## Computed maximum zone-centre phonon frequency without LO shift and longitudinal speed of sound: crystals of two elements

The maximum zone-centre phonon frequency without LO shift and longitudinal speed of sound shown here for 11 crystals of two elements are calculated values. VASP was used, with PBE as the method.

| crystal | max. phonon at Γ, no LO shift (cm⁻¹) | longitudinal speed of sound (km/s) |
|---|---|---|
| Si3P4 (P6_3) | 526.34 | 7.2 |
| NiBi2 (C2/m) | 203.28 | 2.6 |
| Ta2Mo (Fmmm) | 193.85 | 4.6 |
| La2O3 (P-3m1) | 426.65 | 5.0 |
| OsP2 (Pnnm) | 523.58 | 6.7 |
| ScAl3 (Cu3Au type) | 328.54 | 7.7 |
| CoCu (P4/nmm) | 265.94 | 5.4 |
| Cu3Au (Cu3Au type) | 203.68 | 4.1 |
| SiSn (zinc blende) | 334.13 | 4.9 |
| InAs (wurtzite) | 200.32 | 3.9 |
| TaNb (Cmmm) | 163.67 | 4.5 |

Among the listed crystals, the longitudinal speed of sound is highest for ScAl3, at 7.7 km/s, and lowest for NiBi2, at 2.6 km/s. In general, the maximum zone-centre phonon frequency without LO shift is higher where the longitudinal speed of sound is higher. TaNb and NiBi2 go against this. Although the longitudinal speed of sound of TaNb (4.5 km/s) is higher than that of NiBi2 (2.6 km/s), a lower maximum zone-centre phonon frequency without LO shift is obtained for TaNb: 163.67 cm⁻¹ against 203.28 cm⁻¹.